**Volume per atom, minimum optical phonon frequency, maximum zone-centre phonon frequency without LO shift and elastic constant C33 of crystals of space group R3m**

I ran MACE-MPA-0 calculations in MACE for 8 crystals of space group R3m, and the table gives the resulting volume per atom, minimum optical phonon frequency, maximum zone-centre phonon frequency without LO shift and elastic constant C33.

```
crystal     volume per atom (Å³)  min. optical phonon at Γ (cm⁻¹)  max. phonon at Γ, no LO shift (cm⁻¹)  C33 (GPa)
In5Sb3AsP                 32.807                             26.1                                   280       75.8
AlGa7As6N2                20.390                             29.9                                   550      150.1
Ga2In2Sb3P                30.740                             32.1                                   296       86.6
NbSi4Ge4C                 19.322                             32.9                                   529      150.0
SrHfNi2Sb2                22.650                             70.1                                   193       75.3
Si6SnC                    18.906                             90.0                                   518      133.1
LuScO3                    13.255                            110.3                                   566      228.6
ZrVC2                     13.847                            124.6                                   635      308.7
```

Every crystal held the same position whether the table was sorted by maximum zone-centre phonon frequency without LO shift or by elastic constant C33. Of all the crystals in the table, ZrVC2 came out with the highest elastic constant C33, 308.7 GPa, while SrHfNi2Sb2 came out with the lowest elastic constant C33, 75.3 GPa.